# Calculated elastic constant C13, density, elastic constant C11 and minimum optical phonon frequency of crystals of space group P4/mmm

This table collects calculated elastic constant C13, density, elastic constant C11 and minimum optical phonon frequency for 9 crystals of space group P4/mmm. All values come from PET-OMat-S calculations carried out in UPET 0.3.1.

| crystal | C13 (GPa) | density (g/cm³) | C11 (GPa) | min. optical phonon at Γ (cm⁻¹) |
|---|---|---|---|---|
| Ru3WSi2 | 186 | 11.2 | 484 | 76.72 |
| Sr2VPtO6 | 97 | 6.8 | 262 | -251.95 |
| AlNi6Pt | 163 | 10.2 | 260 | 124.00 |
| Zn2AuRe | 113 | 14.0 | 235 | 43.95 |
| Sr2MnOsO6 | 77 | 6.7 | 215 | -119.10 |
| Al3Cu2Pt | 118 | 8.0 | 134 | 80.24 |
| YAlAs2 | 43 | 4.9 | 133 | -62.82 |
| La2ZnRh | 43 | 7.4 | 93 | 45.59 |
| InAg6Sn | 72 | 9.5 | 82 | 57.27 |

Crystals with a higher density tend to have a higher elastic constant C13 as well, although the relation is not strict. One exception is Zn2AuRe: its density of 14.0 g/cm³ is higher than the 10.2 g/cm³ of AlNi6Pt, but its elastic constant C13, 113 GPa, is lower than that of AlNi6Pt, 163 GPa. At one end of the range stands Zn2AuRe, with a density of 14.0 g/cm³. At the other stands YAlAs2, with 4.9 g/cm³. In the table of phonon frequencies, a negative value denotes an imaginary frequency, which indicates that the structure is not stable in this form.